**Crystals of space group Pmma: volume per atom, formation energy and lattice parameter c**

The volume per atom, formation energy and lattice parameter c of 9 crystals of space group Pmma were calculated with optB88-vdW in VASP, and the results are collected in the following table. Unlike the other columns, the mean atomic mass is determined by the formula alone and was not calculated.

\begin{tabular}{lrrrr}
\hline
crystal & mean atomic mass (u) & volume per atom (Å³) & formation energy (eV/atom) & c (Å) \\
\hline
TiNi & 53.3 & 13.49 & -0.41 & 4.590 \\
TiAl & 37.4 & 16.11 & -0.38 & 4.889 \\
IrMo & 144.1 & 15.06 & -0.35 & 4.860 \\
IrW & 188.0 & 15.24 & -0.31 & 4.869 \\
TiIn & 81.3 & 19.28 & -0.08 & 5.187 \\
NiMo & 77.3 & 13.13 & -0.04 & 4.675 \\
CoMo & 77.4 & 12.89 & -0.01 & 4.595 \\
NiW & 121.3 & 13.35 & 0.02 & 4.669 \\
RuMo & 98.5 & 14.82 & 0.04 & 4.775 \\
\hline
\end{tabular}

The largest lattice parameter c in the table belongs to TiIn (5.187 Å), the smallest lattice parameter c to TiNi (4.590 Å). A larger volume per atom is, for most entries, accompanied by a larger lattice parameter c. This does not apply to every pair. TiNi has a larger volume per atom than NiMo (13.49 Å³ and 13.13 Å³) and nevertheless a smaller lattice parameter c (4.590 Å and 4.675 Å). Separating the 3 crystals that contain nickel from the others gives mean lattice parameters c of 4.645 Å and 4.862 Å, respectively.